I calculated the maximum atomic spin moment and maximum gap near the Fermi level of 13 point defects in crystals that contain nitrogen with RPBE, using SIESTA, and put the results in the table below. For the structures I used PBE relaxations done in advance, with a different method from the one used here.

| crystal | crystal structure | defect | max. spin moment of an atom (μB) | max. gap near the Fermi level (eV) |
|---|---|---|---|---|
| Ge3N4 | I-43d | F interstitial, cell of 29 atoms | 0.1 | 1.36 |
| ScAlN2 | R-3m | Sc vacancy, cell of 27 atoms | 0.1 | 1.20 |
| AlN | wurtzite | N vacancy, cell of 35 atoms | 0.2 | 2.76 |
| Si3N4 | P31c | S-doped, cell of 28 atoms | 0.2 | 3.24 |
| GaAlN2 | P3m1 | Cd-doped, cell of 36 atoms | 0.2 | 2.33 |
| SiGeN2O | Cm | 25% Bi | 0.3 | 2.43 |
| Cs2CdFeC6N6 | Fm-3m | Cs vacancy, cell of 31 atoms | 0.5 | 3.77 |
| BaSiN2 | Cmce | C-doped, cell of 32 atoms | 0.5 | 2.17 |
| Al2InN3 | Cmc2_1 | 5.56% C | 0.5 | 1.55 |
| SrMg2N2 | P-3m1 | C-doped, cell of 30 atoms | 0.6 | 1.29 |
| Ga4InN5 | R3m | Ga vacancy (site 4 of 4), cell of 29 atoms | 0.6 | 0.21 |
| AlBN2 | Cm | Al vacancy (5-fold site), −0.5% biaxial strain in the (001) plane, cell of 31 atoms | 0.7 | 2.24 |
| Si2GeN4 | Pm | Si vacancy (site 1 of 4), cell of 27 atoms | 0.8 | 2.74 |

As far as I can tell, the maximum atomic spin moment doesn't follow the maximum gap near the Fermi level here, in either direction.